### Computed density, formation energy and band gap for crystals of space group Pmm2

We calculated the density, formation energy and band gap of 12 crystals of space group Pmm2. The method was PBEsol. The calculations ran in the unnamed code.

```
crystal     density (g/cm³)  formation energy (eV/atom)  band gap (eV)
Cu3Ag3Sn2               9.7                      0.0286           0.00
CuIrW2                 18.2                      0.0044           0.00
Co3Ni3Sn2               9.9                     −0.0527           0.00
Ti2VWSi4                6.5                     −0.4246           0.00
MnCd3S4                 4.6                     −0.6014           0.88
Zn6Te2SeS3              5.1                     −0.6128           1.09
ZrSnPb2O6               8.5                     −1.9874           2.29
Ca2TaBiO6               5.8                     −2.4313           1.57
BaSrHfPbO6              8.0                     −2.5589           1.76
Sr3ZrSn2O9              6.0                     −2.6302           1.95
Sr2TiSnO6               5.7                     −2.7578           2.31
Hf3TiO8                 9.2                     −3.3700           2.72
```

Compare the band gap with the formation energy. Where the band gap is larger, the formation energy tends to be lower. The tendency does not hold for ZrSnPb2O6 and BaSrHfPbO6. The band gap of ZrSnPb2O6 is 2.29 eV, that of BaSrHfPbO6 is 1.76 eV. The formation energy of ZrSnPb2O6 is −1.9874 eV/atom, that of BaSrHfPbO6 is −2.5589 eV/atom, so it is higher for ZrSnPb2O6. Split the table into two groups. The 6 crystals that contain oxygen have a mean band gap of 2.10 eV. The rest have a mean of 0.33 eV.

Keep in mind that some of these crystals exist only on paper. The calculations do not show which of them can be made.